Calculated distance to the site's neighbours and maximum gap near the Fermi level, point defects in crystals that contain zinc

The table lists the distance to the site's neighbours and maximum gap near the Fermi level of 12 point defects in crystals that contain zinc. All values were calculated with PBE in GPAW.

```
crystal,crystal structure,defect,mean distance to neighbours (Å),max. gap near the Fermi level (eV)
MgZnO2,P-4m2,"Cu-doped, cell of 32 atoms",2.0235,1.1
ZnBeS2,P3m1,"P-doped, −3% biaxial strain in the (0001) plane, cell of 36 atoms",2.1703,2.8
Mg3ZnO4,Pm-3m,"In-doped, cell of 32 atoms",2.2169,1.6
ZnSe,wurtzite,"8.33% Al, +2% biaxial strain in the (0001) plane",2.4679,1.1
Zn6SeS5,P3m1,"Ga-doped, cell of 36 atoms",2.5046,1.1
Zn2Cd4Te3Se3,Cm,25% Al,2.5863,0.4
MgZn2CdS4,R3m,"In-doped, cell of 32 atoms",2.5991,1.3
Mg2ZnCd3Te6,C222,16.7% Sb,2.7726,1.0
Zn3CdSe4,Pmm2,"Br-doped, +1.2% biaxial strain in the (100) plane, cell of 32 atoms",2.7907,0.8
ZnTe,I-4m2,"25% I, −1.2% biaxial strain in the (001) plane",2.8928,0.9
ZnGa2Te4,I-4,"Pb-doped, cell of 35 atoms",3.0016,0.7
Ba4MgZnAs4,I222,12.5% Cs,3.6000,0.9
```

The distance to the site's neighbours ranged from 2.0235 Å for Cu-doped MgZnO2 to 3.6000 Å for Ba4MgZnAs4 with 12.5% Cs. Where the distance to the site's neighbours was larger, the maximum gap near the Fermi level was mostly smaller.

An example that did not follow was ZnTe with 25% I against Zn2Cd4Te3Se3 with 25% Al. The distance to the site's neighbours was 2.8928 Å for ZnTe with 25% I and 2.5863 Å for Zn2Cd4Te3Se3 with 25% Al, yet the maximum gap near the Fermi level of ZnTe with 25% I (0.9 eV) was larger than that of Zn2Cd4Te3Se3 with 25% Al (0.4 eV). Another exception was found for In-doped Mg3ZnO4, which had a larger distance to the site's neighbours than Cu-doped MgZnO2 (2.2169 Å and 2.0235 Å) but a maximum gap near the Fermi level that was larger (1.6 eV and 1.1 eV).